Below you will find 17 crystals of three elements, together with their minimum direct gaps. These numbers were calculated using GPAW and GLLB-SC. Before these calculations, the crystal structures were relaxed with a different method, PBE. Bear in mind that the mean atomic mass needs no calculation of this kind, since it comes straight from the formula.

```
crystal  structure  minimum direct gap (eV)  mean atomic mass (u)
Cd2TeSe      P-4m2                      1.1                 107.8
BaPI            Cc                      1.1                  98.4
Ga6P5N        C222                      1.5                  48.9
Zn2As3I       C2/c                      1.8                  80.4
CsGeBr3        R3m                      2.5                  89.1
MgZnSe2     P6_3mc                      2.8                  61.9
MgZnSe2       P3m1                      2.8                  61.9
PbTiO3      I4/mcm                      3.0                  60.6
MgZnO2      P4/mmm                      4.1                  30.4
TaNbO5      P2_1/m                      4.3                  50.6
NaTaO3        Pnma                      5.0                  50.4
LiTaO3        Cmcm                      6.3                  47.2
RbBrO3         R3m                      6.4                  42.7
ZnCO3         R-3c                      6.9                  25.1
LiYO2       P2_1/c                      7.6                  32.0
RbClO3         R3m                      8.1                  33.8
YAlO3         R-3c                      8.5                  32.8
```

Among the crystals in the table, 10 contain oxygen. Their mean minimum direct gap is 6.0 eV, whereas the mean for the others is 1.9 eV. There is a tendency here: the larger the minimum direct gap, the lower the mean atomic mass. It does not hold for every pair. Compared with MgZnO2, RbBrO3 has the larger minimum direct gap (6.4 eV against 4.1 eV), yet its mean atomic mass of 42.7 u is higher than the 30.4 u of MgZnO2.